We ran LAK calculations in VASP for 15 films that contain tellurium, and the table gives their band gap, ionisation energy and electron affinity. The crystal structures had been relaxed with PBEsol before these calculations.

```
crystal            crystal structure                     film  band gap (eV)  ionisation energy (eV)  electron affinity (eV)
GeSnTe2(010)                      Cm                    8.6 Å           0.61                   4.426                    3.81
Ge5Te2Se2S(11-20)                R3m                    8.0 Å           0.74                   4.646                    3.90
CdHgTeSe(11-20)                    –   9 Å, Se at the surface           1.06                   5.534                    4.47
RbHfAgTe3(010)                P2_1/m                   12.5 Å           1.24                   4.788                    3.55
Cd5Te2S3(110)                      –  10 Å, Te at the surface           1.37                   5.064                    3.69
LiInTe2(11-20)                  P3m1                    9.0 Å           1.66                   5.782                    4.13
Cd2Hg3Te4Se(100)                Imm2                    4.6 Å           1.70                   5.274                    3.57
CdPbTeSe(11-20)                 P3m1                    6.9 Å           1.90                   5.127                    3.23
CaTe(110)                  rock salt                    8.9 Å           2.07                   4.640                    2.57
ZnCdTeSe(11-20)                 P3m1                    8.5 Å           2.15                   5.654                    3.51
BeTe(110)                zinc blende                   11.9 Å           2.22                   5.387                    3.17
MgZnCd3Te5(11-20)                R3m                    4.5 Å           2.55                   5.615                    3.07
MgZn2CdTe4(010)                   Cm                    4.4 Å           2.75                   5.621                    2.87
CaMgTe2(11-20)                  P3m1                   11.8 Å           3.00                   5.520                    2.52
Mg2TeS(11-20)                      –    9 Å, S at the surface           3.55                   6.397                    2.85
```

The band gap and the electron affinity tend to move in opposite directions: a larger band gap usually comes with a smaller electron affinity. MgZnCd3Te5(11-20) and CaTe(110) go against this. The band gap is 2.55 eV for MgZnCd3Te5(11-20) and 2.07 eV for CaTe(110), while the electron affinity is 3.07 eV for MgZnCd3Te5(11-20) and 2.57 eV for CaTe(110), so MgZnCd3Te5(11-20) has the larger electron affinity despite its larger band gap. For the 4 crystals that contain magnesium, the mean band gap is 2.96 eV. For all other crystals it is 1.52 eV. No crystal here exceeds the band gap of Mg2TeS(11-20), which is 3.55 eV, and none falls below that of GeSnTe2(010), which is 0.61 eV.